For 14 crystals of space group R-3m I calculated the maximum zone-centre phonon frequency without LO shift and elastic constant C12 with PET-OMat-S, using UPET, and collected the results in the table below.

| crystal | max. phonon at Γ, no LO shift (cm⁻¹) | C12 (GPa) |
|---|---|---|
| K4CuP2 | 393 | 11.5 |
| Al2PCl | 289 | 34.0 |
| CrAgSe2 | 234 | 45.5 |
| TaAgN2 | 706 | 84.3 |
| Sc5In2N7 | 617 | 100.2 |
| Al2Co3Cu3 | 320 | 103.6 |
| Mn3Fe5Pt2 | 267 | 103.9 |
| Al2Ni3Cu3 | 314 | 118.3 |
| Hf2VMn4W | 266 | 131.9 |
| Rh4SiAs | 356 | 134.2 |
| CoCu | 270 | 137.3 |
| VMoC2 | 673 | 152.6 |
| TiW4 | 277 | 195.1 |
| HfW4C5 | 678 | 214.6 |

If you compare the maximum zone-centre phonon frequency without LO shift column with the elastic constant C12 column, there is no clear pattern between them in this set.